The table below lists the mean nearest-neighbour distance, net spin moment per atom and degree of spin polarisation near the Fermi level of 10 crystals of space group Immm, as calculated with PBEsol in VASP.

```
crystal	mean nearest-neighbour distance (Å)	net moment per atom (μB)	degree of spin polarisation (%)
Ag2Mo	2.6653	0.212	24.36
CoCuAg2Sn2	2.6365	0.134	27.21
MnFeNi5Pt	2.4783	1.201	31.91
Co2Ni5	2.4333	0.908	74.74
Co2Ni3	2.4289	1.017	74.21
Co4Ni	2.4278	1.406	72.64
Co2Ni2Cu	2.4249	0.861	71.82
Sr3Fe2O5	2.0947	0.501	70.31
Ti4CrN5	2.0747	0.205	2.11
TaFe2B4	1.9324	0.261	55.98
```

The net spin moments per atom roughly follow the degrees of spin polarisation near the Fermi level, with the larger net spin moments per atom found mostly among the crystals of higher degree of spin polarisation near the Fermi level. A counterexample is Co2Ni2Cu, whose degree of spin polarisation near the Fermi level (71.82 %) is higher than that of MnFeNi5Pt (31.91 %) but whose net spin moment per atom (0.861 μB) is smaller than the value for MnFeNi5Pt (1.201 μB). Similarly, the results for Co2Ni5 and Co4Ni do not fit the tendency. With 74.74 % and 72.64 %, respectively, the degree of spin polarisation near the Fermi level is higher for Co2Ni5, but the net spin moment per atom of Co2Ni5, 0.908 μB, is smaller than that of Co4Ni, 1.406 μB.